# Films that contain arsenic compared by density of states near the Fermi level, surface energy and band gap

For 9 films that contain arsenic we computed the density of states near the Fermi level, surface energy and band gap at the PBEsol level in GPAW. The results are given in the following table.

```
crystal         crystal structure    film  DOS within 0.2 eV of the Fermi level (states/eV per atom)  surface energy (J/m²)  band gap (eV)
SrPdPtAs2(110)             P4/nmm   8.9 Å                                                       0.45                  0.841            0.0
CuAsS(001)                   Pnma   5.4 Å                                                       0.25                  0.955            0.0
Hf2AsP(11-20)            P6_3/mmc   9.2 Å                                                       0.46                  1.948            0.0
PtAs2(001)                   C2/m  22.1 Å                                                       0.39                  0.838            0.0
Co2AsI(11-20)               P-6m2   7.2 Å                                                       1.23                  0.589            0.0
NbAs2(110)                 I4/mmm  12.0 Å                                                       0.50                  0.962            0.0
LaNi2As2(101)              I4/mmm   3.8 Å                                                       0.69                  1.093            0.0
InAs(110)               rock salt   8.0 Å                                                       0.42                  0.595            0.0
BaNi2As2(100)              I4/mmm   8.2 Å                                                       0.85                  0.795            0.0
```

The highest surface energy in the table belongs to Hf2AsP(11-20) (1.948 J/m²), and the lowest to Co2AsI(11-20) (0.589 J/m²). In this table there is no clear relation between the density of states near the Fermi level and the surface energy.